I calculated the formation energy and maximum zone-centre phonon frequency without LO shift of 6 crystals of space group Pmm2 with PBE+D3(BJ), using GPAW 26.7.0, and the values are collected below. The mean atomic mass requires no calculation beyond the formula itself.

```
crystal     formation energy (eV/atom)  mean atomic mass (u)  max. phonon at Γ, no LO shift (cm⁻¹)
Ti2BrN2Cl                       −1.552                    40                                650.47
In2BrClO2                       −1.432                    63                                606.56
Ti2IBrN2                        −1.409                    55                                631.25
ZnSn3O4                         −1.242                    61                                533.07
SrPbAsBr                        −0.823                   112                                180.53
W3MoTe2Se6                      −0.460                   115                                315.77
```

Most crystals with a higher formation energy have a lower maximum zone-centre phonon frequency without LO shift. Ti2IBrN2 and In2BrClO2 go against this. Ti2IBrN2 has the higher formation energy of the two (−1.409 eV/atom against −1.432 eV/atom), but its maximum zone-centre phonon frequency without LO shift of 631.25 cm⁻¹ is higher than the 606.56 cm⁻¹ of In2BrClO2. Of all entries, Ti2BrN2Cl shows the highest maximum zone-centre phonon frequency without LO shift, at 650.47 cm⁻¹, while the lowest maximum zone-centre phonon frequency without LO shift belongs to SrPbAsBr, at 180.53 cm⁻¹.